This table lists the mean nearest-neighbour distance, formation energy and longitudinal speed of sound of 8 crystals of three elements, which I calculated with PBEsol in the unnamed code.

```
crystal  structure  mean nearest-neighbour distance (Å)  formation energy (eV/atom)  longitudinal speed of sound (km/s)
TiTaRu2    Heusler                                 2.68                      -0.533                                 5.5
In4As3P       Amm2                                 2.59                      -0.193                                 4.2
LiAlSi      P4/nmm                                 2.58                      -0.150                                 6.2
Y3CuN        Pm-3m                                 2.54                      -0.689                                 5.1
Mg2Sc6N      Fm-3m                                 2.42                      -0.466                                 6.4
Hf3InN4      Pm-3m                                 2.28                      -1.228                                 5.6
Ta2NbN3      P-6m2                                 2.21                      -1.334                                 7.3
Ta3VN4       P-6m2                                 2.17                      -1.302                                 7.2
```

On the whole, a larger mean nearest-neighbour distance goes with a lower longitudinal speed of sound in this table. Compare TiTaRu2 with In4As3P. With 2.68 Å against 2.59 Å, TiTaRu2 has a larger mean nearest-neighbour distance, yet its longitudinal speed of sound of 5.5 km/s is higher than the 4.2 km/s of In4As3P. Of all the crystals here, Ta2NbN3 has the highest longitudinal speed of sound (7.3 km/s) and In4As3P the lowest longitudinal speed of sound (4.2 km/s).